The density, minimum optical phonon frequency, minimum direct gap and maximum zone-centre phonon frequency without LO shift given here for 7 crystals of two elements were obtained by calculation, using r2SCAN as implemented in GPAW.

| crystal | structure | density (g/cm³) | min. optical phonon at Γ (cm⁻¹) | minimum direct gap (eV) | max. phonon at Γ, no LO shift (cm⁻¹) |
|---|---|---|---|---|---|
| Rh2S3 | R-3c | 6.099 | 158.38 | 0.8 | 419.01 |
| PbTe | NiAs type | 7.886 | -30.36 | 0.4 | 107.99 |
| SiGe | Ama2 | 3.897 | 74.93 | 0.7 | 480.10 |
| SiGe3 | P2_1/m | 4.614 | 60.06 | 0.3 | 473.39 |
| SrC2 | C2/c | 3.202 | 62.32 | 2.9 | 1915.47 |
| Si7Ge | I-42m | 2.724 | 137.12 | 0.9 | 512.32 |
| Si3Ge | Pmn2_1 | 3.130 | 80.16 | 0.6 | 497.78 |

The highest maximum zone-centre phonon frequency without LO shift in the table belongs to SrC2, at 1915.47 cm⁻¹. The lowest belongs to PbTe, at 107.99 cm⁻¹. Looking at the maximum zone-centre phonon frequency without LO shift and the density side by side, one tends to fall as the other rises. Not every pair follows the trend. SrC2, whose maximum zone-centre phonon frequency without LO shift is higher than that of Si7Ge (1915.47 cm⁻¹ versus 512.32 cm⁻¹), has a density of 3.202 g/cm³, which is higher than the 2.724 g/cm³ found for Si7Ge. Where a phonon frequency is listed with a minus sign, the frequency is imaginary. A structure with such a mode is not stable in the form shown here.